Band gaps of crystals of space group R3

The table lists the band gaps of 9 crystals of space group R3, calculated with HSE06 in VASP 6.6.1. All calculations use structures relaxed earlier with PBEsol. Mean atomic masses are taken from the formula and were not calculated.

| crystal | band gap (eV) | mean atomic mass (u) |
|---|---|---|
| Si7Sn | 0.00 | 39.4 |
| Na2TiMoO6 | 3.25 | 28.6 |
| Na2HfMoO6 | 3.10 | 41.6 |
| Y2ScAlO6 | 6.38 | 34.6 |
| KLiTa2O6 | 6.16 | 50.4 |
| Na2ZrMoO6 | 3.31 | 32.9 |
| Li2HfMoO6 | 4.53 | 38.4 |
| TiRuBi2O6 | 1.27 | 66.3 |
| Y3ScO6 | 6.25 | 40.8 |

The largest band gap belongs to Y2ScAlO6, the smallest to Si7Sn. Band gap and mean atomic mass show no clear relation in this table. Moving one element down its group gives Na2TiMoO6 3.25 eV, Na2ZrMoO6 3.31 eV, Na2HfMoO6 3.10 eV. The band gap changes direction along the way.